The table lists the maximum gap near the Fermi level, change in volume per atom and distance to the site's neighbours of 11 sulfur-doped crystals. All values were calculated with PBEsol in Quantum ESPRESSO 7.5.

| crystal | crystal structure | defect | max. gap near the Fermi level (eV) | change in volume (%) | mean distance to neighbours (Å) |
|---|---|---|---|---|---|
| LiCl | Immm | S-doped, +1.6% biaxial strain in the (110) plane, cell of 32 atoms | 4.92 | 1.168 | 2.578 |
| KBe2BO3F2 | R32 | S-doped, cell of 36 atoms | 4.20 | 5.282 | 2.077 |
| PbF2 | fluorite | S-doped, cell of 24 atoms | 3.08 | 3.734 | 2.697 |
| Si3Ge3N8 | Pm | S-doped, cell of 28 atoms | 2.57 | 4.625 | 2.164 |
| PbClF | P4/nmm | S-doped, cell of 24 atoms | 2.54 | -0.198 | 3.261 |
| SrCdF4 | R-3m | S-doped, cell of 24 atoms | 2.01 | 11.162 | 2.703 |
| Ca6PtO8 | Fm-3m | S-doped, cell of 60 atoms | 1.84 | 2.483 | 2.516 |
| Mg2AsCl | P3m1 | S-doped, −1.2% biaxial strain in the (0001) plane, cell of 36 atoms | 1.10 | 0.489 | 2.408 |
| YSc2InN4 | Pmmm | S-doped, cell of 32 atoms | 0.74 | 3.068 | 2.499 |
| Ge3N4 | Fd-3m | S-doped, cell of 28 atoms | 0.63 | 4.934 | 2.316 |
| ZnSiN2 | P3m1 | S-doped, cell of 36 atoms | 0.61 | 3.070 | 2.082 |

Knowing the distance to the site's neighbours of a crystal in this table says little about its maximum gap near the Fermi level. S-doped LiCl has the largest maximum gap near the Fermi level in the table, at 4.92 eV. S-doped ZnSiN2 has the smallest, at 0.61 eV.